## Crystals of the Cu3Au type compared by density of states near the Fermi level, net spin moment per atom and lattice parameter a

Calculated values of density of states near the Fermi level, net spin moment per atom and lattice parameter a are tabulated for 7 crystals of the Cu3Au type. The method is PW91 and the program GPAW 26.7.0. Unlike the other columns, the mean atomic mass comes directly from the formula.

| crystal | DOS within 0.2 eV of the Fermi level (states/eV per atom) | net moment per atom (μB) | mean atomic mass (u) | a (Å) |
|---|---|---|---|---|
| FeCo3 | 1.02 | 1.867 | 58.16 | 3.5507 |
| Fe3Sn | 0.80 | 1.720 | 71.56 | 3.8114 |
| Fe3Ge | 0.73 | 1.595 | 60.04 | 3.6465 |
| FeNi3 | 0.76 | 1.189 | 57.98 | 3.5429 |
| MnNi3 | 1.02 | 1.185 | 57.75 | 3.5642 |
| FePd3 | 0.84 | 1.060 | 93.78 | 3.8909 |
| Ni3Pt | 1.61 | 0.620 | 92.79 | 3.6564 |

FePd3 has the largest lattice parameter a in the table (3.8909 Å) and FeNi3 the smallest (3.5429 Å). Where the lattice parameter a is larger, the mean atomic mass is mostly higher too. The tendency does not hold for Fe3Sn and Ni3Pt. Although Fe3Sn has the larger lattice parameter a of the two (3.8114 Å, 3.6564 Å), its mean atomic mass of 71.56 u is lower than the 92.79 u of Ni3Pt. The mean lattice parameter a is 3.5878 Å over the 3 crystals that contain nickel and 3.7249 Å over the remainder.